Summary of computed maximum gap near the Fermi level and maximum atomic spin moment for point defects in crystals that contain nitrogen

Listed below are the maximum gap near the Fermi level and maximum atomic spin moment of 6 point defects in crystals that contain nitrogen, each computed at the LAK level with VASP. Structural relaxation had been carried out beforehand with r2SCAN, and those structures were used without change.

| crystal | crystal structure | defect | max. gap near the Fermi level (eV) | max. spin moment of an atom (μB) |
|---|---|---|---|---|
| Hf3Si3N8 | C2 | Ga-doped, cell of 28 atoms | 2.41 | 0.21 |
| GaAlN2 | R3m | N vacancy (next to 3 Al and 1 Ga), cell of 27 atoms | 2.62 | 0.22 |
| ScInN2 | C2/m | Sc vacancy (site 2 of 2), cell of 23 atoms | 1.81 | 0.30 |
| Si2N2O | Cmc2_1 | Rh-doped, cell of 30 atoms | 2.53 | 0.53 |
| Si2GeN4 | Pm | 6.25% C | 1.84 | 0.41 |
| Si3Ge3N8 | P3 | Ge vacancy (site 1 of 2), cell of 27 atoms | 2.30 | 0.70 |

A comparison of the maximum atomic spin moment with the maximum gap near the Fermi level revealed no systematic connection for these crystals. The maximum gap near the Fermi level was largest for the N vacancy in GaAlN2 (2.62 eV) and smallest for the Sc vacancy in ScInN2 (1.81 eV).